Table of minimum optical phonon frequency, mean nearest-neighbour distance, maximum zone-centre phonon frequency without LO shift and shear modulus for crystals that contain tantalum

The following table gives calculated values for 20 crystals that contain tantalum: the minimum optical phonon frequency, mean nearest-neighbour distance, maximum zone-centre phonon frequency without LO shift and shear modulus, obtained with MACE-MPA-0 in MACE.

```
crystal      structure  min. optical phonon at Γ (cm⁻¹)  mean nearest-neighbour distance (Å)  max. phonon at Γ, no LO shift (cm⁻¹)  shear modulus (GPa)
TaB2          P6_3/mmc                            80.18                                1.959                                804.95               236.38
TaW2N3           P-62m                           115.50                                2.183                                530.60               175.73
TaNb5N6           C2/m                           101.06                                2.214                                511.70               159.58
TaNb3N4           Pmm2                            90.21                                2.208                                516.44               151.76
ZrTaN2           P-6m2                           136.70                                2.232                                620.20               150.58
TaRu3       Cu3Au type                            68.31                                2.771                                154.11               117.57
K2TaVO6         P4/mmm                          -453.33                                2.106                                752.84               113.50
TaVC             P-3m1                            78.66                                2.114                                557.22               112.10
TaMo7             C2/m                           146.34                                2.737                                243.76               111.05
HfTa2Nb2N5        I4mm                            60.98                                2.214                                575.86               110.79
Ta5VN3              Cm                            91.92                                2.114                                557.46               109.47
HfTi2TaO8           Pm                            62.01                                1.983                                709.54                79.05
Ta3Ru5W2        P4/mmm                            31.73                                2.738                                156.88                77.91
TaNb3C4          P-6m2                            99.64                                2.124                                510.68                75.64
TiTaAl4           Imma                            83.78                                2.722                                340.65                73.69
TaNbRu2           Pmmm                            63.76                                2.759                                208.92                61.23
TaPb2BiO6         Pmna                          -180.54                                2.178                                689.25                41.02
YTaO4             C2/m                            33.21                                1.989                                811.82                40.13
Ta3Fe3S8          R-3m                          -150.35                                2.283                                344.86                16.09
LaScTa2Se8          Cm                            27.62                                2.550                                273.04                15.21
```

No crystal in the table has a mean nearest-neighbour distance above that of TaRu3, which is 2.771 Å, and none has one below that of TaB2, which is 1.959 Å. Crystals with a higher maximum zone-centre phonon frequency without LO shift tend to have a smaller mean nearest-neighbour distance, though not without exception. An exception can be seen in ZrTaN2 and TaNb3C4. With a maximum zone-centre phonon frequency without LO shift of 620.20 cm⁻¹ against 510.68 cm⁻¹, ZrTaN2 has the higher maximum zone-centre phonon frequency without LO shift, and still its mean nearest-neighbour distance is larger: 2.232 Å against 2.124 Å for TaNb3C4. When the table lists a phonon frequency below zero, that frequency is in fact imaginary, which tells us that the structure is not stable in this form. The calculations say nothing about whether all of these crystals can be made. Some of them have so far only been described on paper.